Table of maximum atomic spin moment and density of states near the Fermi level for crystals that contain palladium

The table lists the maximum atomic spin moment and density of states near the Fermi level of 10 crystals that contain palladium, as calculated with PBEsol in SIESTA. Unlike the other columns, the mean atomic mass is derived directly from the formula rather than calculated.

| crystal | structure | mean atomic mass (u) | max. spin moment of an atom (μB) | DOS within 0.2 eV of the Fermi level (states/eV per atom) |
|---|---|---|---|---|
| FePd2Pt | F-43m | 115.94 | 3.233 | 0.723 |
| MnPd2Sb | Heusler | 97.38 | 4.128 | 0.395 |
| CoNiPd2 | Pmm2 | 82.62 | 1.953 | 1.039 |
| Mn2FePd3 | Cmmm | 80.83 | 3.870 | 0.922 |
| Mn2FePd3 | Pmmm | 80.83 | 3.881 | 0.713 |
| MnFeCo3Pd3 | P2/m | 75.86 | 3.338 | 0.924 |
| MnFeNi3Pd3 | Amm2 | 75.77 | 3.507 | 0.672 |
| FeCoPd | I4mm | 73.73 | 2.852 | 1.001 |
| Mn4Co3Pd | P4/mmm | 62.87 | 3.377 | 0.754 |
| Mn5Co4Pd | P4/mmm | 61.68 | 3.370 | 0.746 |

A higher density of states near the Fermi level is in general accompanied by a smaller maximum atomic spin moment. An exception is formed by Mn2FePd3 (Cmmm) and FePd2Pt: Mn2FePd3 (Cmmm) has the higher density of states near the Fermi level (0.922 states/eV per atom against 0.723 states/eV per atom), yet its maximum atomic spin moment is larger (3.870 μB against 3.233 μB). For the 5 crystals that contain cobalt, the mean density of states near the Fermi level amounts to 0.893 states/eV per atom. For all others it is 0.685 states/eV per atom.